### Calculated density, Debye temperature and estimated Vickers hardness of crystals that contain antimony

The table below lists the density, Debye temperature and estimated Vickers hardness of 14 crystals that contain antimony. All values were calculated with r2SCAN in the unnamed plane-wave code.

\begin{tabular}{lrrr}
\hline
crystal & density (g/cm³) & elastic Debye temperature (K) & estimated Vickers hardness (GPa) \\
\hline
GaIn2Sb3 (Imm2) & 5.577 & 221 & 3.8 \\
In2SbP (P-4m2) & 5.249 & 241 & 4.0 \\
In5Sb2P3 (I-4m2) & 5.162 & 251 & 4.2 \\
AlGa2Sb3 (C222\_1) & 5.065 & 278 & 5.1 \\
Al2In2SbAs3 (Pm) & 4.822 & 290 & 5.0 \\
Al2GaInB2Sb6 (C2) & 5.230 & 294 & 5.5 \\
Ga2SbAs (Pmc2\_1) & 5.434 & 302 & 6.0 \\
Al3In3Sb2AsP3 (Pmm2) & 4.440 & 311 & 5.2 \\
Ga4Sb2AsP (Pm) & 5.229 & 318 & 6.3 \\
Ga3InSbP3 (R3m) & 4.739 & 346 & 6.5 \\
Al3SbAs2 (P3m1) & 3.905 & 361 & 6.0 \\
Ga4SbAsP2 (Amm2) & 4.875 & 362 & 7.1 \\
Al2Ga2SbAs2P (P2) & 4.348 & 365 & 6.6 \\
Ga6SbAs2P3 (C2) & 4.844 & 374 & 7.5 \\
\hline
\end{tabular}

Looking at the estimated Vickers hardness column, Ga6SbAs2P3 comes out on top with 7.5 GPa and GaIn2Sb3 at the bottom with 3.8 GPa. Across most of the table, the crystals with a higher estimated Vickers hardness are also the ones with a higher Debye temperature. This does not hold for Ga4Sb2AsP and Al3SbAs2. Although Ga4Sb2AsP has the higher estimated Vickers hardness of the two (6.3 GPa against 6.0 GPa), its Debye temperature is lower, at 318 K against 361 K. Taken together, the 7 crystals in the table that contain indium have a mean estimated Vickers hardness of 4.9 GPa. For the other crystals, the mean is 6.4 GPa.